Calculated maximum gap near the Fermi level and maximum atomic spin moment of point defects in crystals that contain sulfur

I ran LDA calculations in CP2K for 7 point defects in crystals that contain sulfur, and the table below gives the maximum gap near the Fermi level and maximum atomic spin moment that came out of them. The geometries come from an earlier relaxation with PBEsol, not from these calculations.

```
crystal    crystal structure                                              defect  max. gap near the Fermi level (eV)  max. spin moment of an atom (μB)
ZnS                 wurtzite                                            5.56% Sb                               1.362                             0.591
InPS4                     C2  12.5% As, +0.75% biaxial strain in the (100) plane                               1.050                             0.738
SiGeS4                   I-4                          Cl-doped, cell of 30 atoms                               0.889                             0.391
MnS                     R-3m                    N interstitial, cell of 29 atoms                               0.336                             4.338
Zn3CdSeS3                R3m                          Sb-doped, cell of 32 atoms                               1.086                             0.496
NaCrS2                  R-3m                          Co-doped, cell of 28 atoms                               0.850                             3.186
AlGaS3                   R3c                        Ga vacancy, cell of 39 atoms                               1.532                             0.140
```

The maximum gap near the Fermi level tends to move opposite to the maximum atomic spin moment, in the sense that crystals whose maximum atomic spin moment is larger mostly have a smaller maximum gap near the Fermi level. ZnS with 5.56% Sb and Cl-doped SiGeS4 go against the trend. With a maximum atomic spin moment of 0.591 μB, ZnS with 5.56% Sb lies above Cl-doped SiGeS4 at 0.391 μB, while its maximum gap near the Fermi level is larger, at 1.362 eV against 0.889 eV. Of all the crystals in the table, the Ga vacancy in AlGaS3 has the largest maximum gap near the Fermi level, at 1.532 eV, while the N interstitial in MnS has the smallest, at 0.336 eV.